# On the gap between filled and empty levels and change in volume per atom of point defects in crystals that contain oxygen

Here I collect 10 point defects in crystals that contain oxygen together with their gap between filled and empty levels and change in volume per atom. All values come from my own PBE calculations in the unnamed plane-wave code.

```
crystal	crystal structure	defect	gap between filled and empty levels (eV)	change in volume (%)
Zr2HfTiO8	Pm	Si-doped, cell of 48 atoms	2.248	2.5
HfTiPb2O6	P4mm	Ga-doped, cell of 30 atoms	0.658	-0.4
Li2PdO2	Immm	4.17% N	0.592	0.4
TiSi2O6	C2	N-doped, cell of 36 atoms	0.583	0.9
LiTaO3	R3c	Hg-doped, cell of 70 atoms	0.324	2.6
Na3VO4	I-42m	Sn-doped, cell of 32 atoms	0.000	3.3
HfSnO4	I4_1/amd	Sb-doped, cell of 24 atoms	0.000	1.4
ZrTiPb2O6	I4mm	Ga-doped, cell of 30 atoms	0.000	1.3
MnO	R-3m	F-doped, +4.5% biaxial strain in the (0001) plane, cell of 32 atoms	0.000	0.8
SnSiO4	Cmmm	Ga-doped, cell of 24 atoms	0.000	-2.0
```

If I average the gap between filled and empty levels over the 3 crystals that contain hafnium, I get 0.969 eV. For the rest the mean is 0.214 eV. In this set, the gap between filled and empty levels and the change in volume per atom appear to vary independently of each other.